# Results for crystals of space group R3m that contain selenium: elastic constant C11, lattice parameter a, elastic constant C12 and elastic constant C33

Calculations with LDA, carried out in SIESTA 5.4.2, gave the elastic constant C11, lattice parameter a, elastic constant C12 and elastic constant C33 of 17 crystals of space group R3m that contain selenium shown in the table.

```
crystal	C11 (GPa)	a (Å)	C12 (GPa)	C33 (GPa)
ScBiTeSe2	91	4.0441	27.1	66.32
WSeS	238	3.2033	50.5	61.69
InSe	71	4.0030	26.1	53.78
GaInSe2	82	3.8683	25.6	40.57
ReSeS	158	3.1126	13.5	61.15
Sb2Te2Se	96	4.2174	26.8	68.35
Ga2TeSe	88	3.9037	23.4	37.13
MgSnSeC	92	3.8449	46.7	95.05
BiSbTeSe2	97	4.1811	26.4	62.07
In2TeSe	65	4.1475	22.4	42.58
MoTeSe	166	3.3877	39.6	61.53
MgPbTeSe	92	4.2035	34.2	85.21
MgSnSeS	107	3.9525	41.1	104.00
Cd2TeSe	77	4.4047	42.3	81.69
Cd2Sn2Se3S	107	4.0774	53.5	92.64
BiSbSe3	103	4.0926	29.2	63.15
Zn2TeSe	99	4.1358	44.5	104.96
```

Crystals with a higher elastic constant C12 generally had a higher elastic constant C33, although the trend was not strict. The trend was broken by WSeS and MgPbTeSe: although the elastic constant C12 was higher for WSeS (50.5 GPa) than for MgPbTeSe (34.2 GPa), the elastic constant C33 of WSeS was lower, at 61.69 GPa against 85.21 GPa. The mean elastic constant C33 was 97.23 GPa among the 3 crystals that contain tin and 63.58 GPa among those that did not.

Not all of the crystals considered here are known to be accessible in practice, since some exist only on paper, and calculations of this kind do not settle the question.